The band gap and effective electron mass given here for 7 crystals that contain carbon come from revPBE calculations in GPAW. The structures used here are those relaxed with PBE.

| crystal | band gap (eV) | electron mass (mₑ) |
|---|---|---|
| SiC7 (P-43m) | 2.74 | 0.413 |
| SiCO4 (C2) | 6.32 | 0.599 |
| SiCO4 (Cmmm) | 1.54 | 0.470 |
| GeC7 (P-43m) | 2.48 | 0.425 |
| HfSiC2 (P3m1) | 1.12 | 0.746 |
| Si2CO6 (C222) | 6.12 | 0.548 |
| Si7SnC8 (Pm) | 1.51 | 0.355 |

The band gap shows no clear dependence on the effective electron mass in these data.